This table gives calculated values of the formation energy, band gap and mean nearest-neighbour distance for 10 crystals that contain chlorine. All values come from LAK calculations run in VASP.

| crystal | formation energy (eV/atom) | band gap (eV) | mean nearest-neighbour distance (Å) |
|---|---|---|---|
| LiCl (rock salt) | −2.1469 | 7.878 | 2.5383 |
| NaLiCl2 (R-3m) | −2.1444 | 6.738 | 2.6430 |
| KCaCl3 (cubic perovskite) | −2.5736 | 5.384 | 2.8954 |
| KCdCl3 (cubic perovskite) | −1.8045 | 2.969 | 2.8316 |
| CsPbCl3 (cubic perovskite) | −1.8824 | 2.793 | 3.0826 |
| Ca2NCl (P-3m1) | −1.7189 | 2.587 | 2.5827 |
| SnPbBiSbCl2O4 (Cm) | −1.5542 | 2.305 | 2.4193 |
| Cs2AgSbCl6 (Fm-3m) | −1.6165 | 1.936 | 2.9015 |
| Cs2Cd2Br5Cl (I4/mmm) | −1.7029 | 1.802 | 2.9775 |
| Hg2AsCl (P3m1) | −0.1409 | 0.000 | 2.6793 |

The highest formation energy in the table belongs to Hg2AsCl and the lowest formation energy to KCaCl3. The formation energy and the band gap tend to move in opposite directions in this table, although not every pair of crystals follows the pattern. Not every pair fits. Take SnPbBiSbCl2O4 (formation energy −1.5542 eV/atom, band gap 2.305 eV) and Cs2Cd2Br5Cl (formation energy −1.7029 eV/atom, band gap 1.802 eV): SnPbBiSbCl2O4 has the higher formation energy, yet its band gap is larger.